So far, 10 crystals of space group P4/mmm have been calculated with r2SCAN in VASP 6.6.1, and their maximum atomic spin moments are listed in the table. The crystal structures used here had been relaxed beforehand with PBE. Mean atomic masses were taken from the formulas, not from the calculations.

| crystal | mean atomic mass (u) | max. spin moment of an atom (μB) |
|---|---|---|
| Fe2NiRu | 68 | 3.22 |
| La2VCrO6 | 48 | 2.73 |
| Al2CoNi | 43 | 0.77 |
| Ba2MnNiO6 | 48 | 2.76 |
| CoAg | 83 | 2.05 |
| CoRu | 80 | 1.40 |
| Ca2TiMnO6 | 28 | 2.73 |
| Fe2NiIr | 91 | 3.37 |
| HfVN2 | 64 | 1.88 |
| Ca2NbMnO6 | 32 | 3.61 |

- The largest maximum atomic spin moment in the table belongs to Ca2NbMnO6, at 3.61 μB, and the smallest to Al2CoNi, at 0.77 μB.
- Across these crystals, maximum atomic spin moment does not follow mean atomic mass in any obvious way.
- Taking the 3 crystals that contain cobalt separately, their mean maximum atomic spin moment is 1.41 μB, and that of the others 2.90 μB.

These calculations leave open whether all the crystals can be made, and some are known only on paper.